The elastic constant C12 and elastic constant C13 below were calculated for 17 crystals of space group P4/nmm with r2SCAN, using the unnamed code. The mean atomic mass is not a calculated result. It follows from the formula.

| crystal | C12 (GPa) | C13 (GPa) | mean atomic mass (u) |
|---|---|---|---|
| TaPd | 229.05 | 173.0 | 144 |
| CsMgBi | 5.77 | 9.7 | 122 |
| RbMgBi | 6.97 | 11.3 | 106 |
| ZrGeTe | 39.11 | 19.6 | 97 |
| HfTaC2 | 180.03 | 114.7 | 96 |
| BaGa2 | 14.19 | 19.5 | 92 |
| KMgBi | 6.69 | 12.3 | 91 |
| ZrIrP2 | 186.85 | 102.6 | 86 |
| NaMgBi | 4.80 | 13.6 | 85 |
| YTiSn | 75.54 | 47.0 | 85 |
| LiMgBi | 26.35 | 19.3 | 80 |
| MoSiAs | 143.79 | 106.4 | 66 |
| MoSiGe | 110.62 | 86.7 | 66 |
| NaZnGe | 19.36 | 31.4 | 54 |
| VSiGe | 153.71 | 81.5 | 51 |
| NbPO5 | 68.06 | 56.6 | 29 |
| NaMgP | 4.88 | 23.4 | 26 |

Elastic constant C12 ranges from 4.80 GPa for NaMgBi to 229.05 GPa for TaPd. By and large, the crystals with the higher elastic constant C13 are also those with the higher elastic constant C12. NaMgP and RbMgBi break the pattern. The elastic constant C13 of NaMgP is higher (23.4 GPa against 11.3 GPa), but its elastic constant C12 is lower (4.88 GPa against 6.97 GPa).